## Computed defect formation energy and density of states near the Fermi level for a set of point defects in crystals that contain silicon

Using the unnamed code with PBEsol, I calculated the defect formation energy and density of states near the Fermi level of 11 point defects in crystals that contain silicon, and these are the values.

```
crystal    crystal structure                                                                      defect  defect formation energy (eV)  DOS within 0.4 eV of the Fermi level (states/eV per atom)
Ti2MoSi6                C222                                                Mo vacancy, cell of 35 atoms                          4.10                                                       0.36
BaSi2              CdI2 type                                         Ba-on-Si antisite, cell of 54 atoms                          4.09                                                       0.39
Ta2SiGe                 Pmm2                  Ta vacancy (next to 4 Ge, 2 Si and 6 Ta), cell of 31 atoms                          2.33                                                       0.49
Ti8Si7Ge                C2/m                                  Ti vacancy (site 3 of 3), cell of 31 atoms                          1.72                                                       0.63
WMoSi4C6                P3m1                                   C vacancy (site 5 of 6), cell of 47 atoms                          1.58                                                       0.35
NiSi                   P2_13                                            N interstitial, cell of 33 atoms                          1.44                                                       0.34
Pt4Si3Ge                  Pm                                            H interstitial, cell of 33 atoms                          1.29                                                       0.26
Ti3PtSi4                  Pm                                           Ti interstitial, cell of 33 atoms                          1.13                                                       0.54
Si4Ge3C                P-42m  Ge-on-Si antisite, −3% biaxial strain in the (001) plane, cell of 32 atoms                          0.27                                                       0.13
Si2GeSn                 P3m1                                         Sn-on-Ge antisite, cell of 36 atoms                          0.11                                                       0.08
CoNi4Si10               Immm                           Co-on-Ni antisite (site 2 of 2), cell of 30 atoms                         -0.74                                                       0.18
```

As a tendency, I see a higher defect formation energy in the crystals whose density of states near the Fermi level is higher. An exception to this tendency: the Ti vacancy in Ti8Si7Ge has a density of states near the Fermi level of 0.63 states/eV per atom, above the 0.36 states/eV per atom of the Mo vacancy in Ti2MoSi6, but its defect formation energy (1.72 eV) is lower than that of the Mo vacancy in Ti2MoSi6 (4.10 eV).

I also see the tendency broken for the Ti interstitial in Ti3PtSi4 against the C vacancy in WMoSi4C6. With 0.54 states/eV per atom, the Ti interstitial in Ti3PtSi4 has a higher density of states near the Fermi level than the C vacancy in WMoSi4C6 (0.35 states/eV per atom), while its defect formation energy (1.13 eV) is lower than that of the C vacancy in WMoSi4C6 (1.58 eV). The mean density of states near the Fermi level is 0.51 states/eV per atom for the 3 crystals that contain titanium and 0.28 states/eV per atom for the remaining ones.